Table of band gaps for crystals of four elements

For 15 crystals of four elements, the table gives the band gaps as calculated with PBE. The calculations were run in GPAW 26.7.0. The crystal structures used here were relaxed beforehand with PBEsol. The mean atomic mass is taken from the formula of each crystal and does not come from the calculations.

```
crystal      structure  band gap (eV)  mean atomic mass (u)
YAlGa2P4            Pm          0.946                 47.40
Nb3AlPtMo3        Pmm2          0.000                 98.58
AlNi2AuSb2         R3m          0.000                 97.48
MnFeCoNi          Pmmm          0.000                 57.10
Ti3Nb3SnSb          R3          0.000                 82.85
Ga2In2SiO8        C2/m          1.861                 40.40
GaInSbAs          P3m1          0.000                 95.31
Zn4SiGeO8         P3m1          2.009                 35.02
WGePbO6             P2          3.423                 62.18
LaLuAl2O6         Imm2          4.467                 46.38
TaNbSiGe          Pmm2          0.000                 93.64
Mg2GeSnO6           R3          3.255                 33.59
Pd3Pt3SiGe2        P-6          0.000                119.76
Y2MgGeO6        P4/mmm          2.771                 37.07
Ba2ZrTiO6         Amm2          2.813                 50.97
```

In this table, a higher mean atomic mass mostly goes along with a smaller band gap. This does not hold for WGePbO6 and Ga2In2SiO8. Although WGePbO6 has the higher mean atomic mass of the two (62.18 u against 40.40 u), its band gap is larger, at 3.423 eV against 1.861 eV. Taken together, the 7 crystals in the table that contain oxygen have a mean band gap of 2.943 eV. For the other crystals, the mean is 0.118 eV.